**A table of calculated defect formation energy and maximum shift of a host atom for point defects in crystals that contain silicon**

Using SevenNet and SevenNet-l3i5, we determined the defect formation energy and maximum shift of a host atom of 14 point defects in crystals that contain silicon. The table summarizes these results.

```
crystal      crystal structure                                                                               defect  defect formation energy (eV)  max. shift of a host atom (Å)
Pt2MoSi3                Pmc2_1                                           Pt vacancy (5-fold site), cell of 23 atoms                          1.72                           0.18
ZrSi4GeN8                  I-4                                                  Ge-on-Si antisite, cell of 28 atoms                          2.43                           0.15
SiGe5N8                     Pm                                            N vacancy (site 1 of 8), cell of 27 atoms                          1.75                           0.25
HfTiSiGe                    Pm                    Ti-on-Ge antisite (next to 4 Hf, 2 Si and 3 Ti), cell of 32 atoms                          1.69                           0.08
Co3NiSi8                  R-3m                                    Co-on-Si antisite (site 4 of 4), cell of 36 atoms                          0.65                           0.25
HfSiO4                    Cmmm                                  O vacancy (next to 1 Hf and 2 Si), cell of 23 atoms                          5.11                           0.41
Si2GeN4                     Cc                                            N vacancy (site 4 of 4), cell of 27 atoms                          5.15                           0.09
La2CuIr4Si3              P-4m2                                           Si vacancy (5-fold site), cell of 29 atoms                          3.22                           0.61
ZrSi                      Cmcm                                                         Zr vacancy, cell of 23 atoms                          3.74                           0.08
Si3SnC4                  P-43m                                                   Si-on-C antisite, cell of 64 atoms                          1.88                           0.39
TaSi4C5                   P3m1                                     C-on-Si antisite (site 3 of 4), cell of 40 atoms                          4.41                           0.19
Si3Ge5                    P3m1                                                    Li interstitial, cell of 33 atoms                         -0.32                           0.04
SiGe7                      R3m  Ge vacancy (site 2 of 3), +1.6% biaxial strain in the (111) plane, cell of 31 atoms                          1.87                           0.42
SiPbC2                    P3m1                                           Pb vacancy (site 2 of 3), cell of 35 atoms                          2.90                           0.32
```

The calculations placed the N vacancy in Si2GeN4 at the top of the range in defect formation energy, with 5.15 eV, and the Li interstitial in Si3Ge5 at the bottom, with -0.32 eV. The maximum shift of a host atom and the defect formation energy did not follow each other in any evident way.